Band gaps of crystals of space group P1 that contain hydrogen

For 11 crystals of space group P1 that contain hydrogen, the table gives the band gaps as calculated with PBE in VASP 6.6.1. The mean atomic mass requires no calculation beyond the formula.

| crystal | band gap (eV) | mean atomic mass (u) |
|---|---|---|
| H | 8.13 | 1.0 |
| H22C6O5 | 4.64 | 5.3 |
| H9O4F | 5.15 | 6.6 |
| Be16H | 0.00 | 8.5 |
| H4C6NClO2 | 3.25 | 11.3 |
| SiHC | 1.36 | 13.7 |
| Mg12H | 0.00 | 22.5 |
| RbH2 | 3.17 | 29.2 |
| LiTmH4 | 0.00 | 30.0 |
| Sc12H | 0.00 | 41.6 |
| Ti36H | 0.00 | 46.6 |

Crystals with a larger band gap mostly have a lower mean atomic mass. An exception: RbH2, with a larger band gap than Be16H (3.17 eV against 0.00 eV), has a mean atomic mass of 29.2 u, which is higher than the 8.5 u of Be16H.

Calculated with PBE, band gaps usually come out smaller than measured.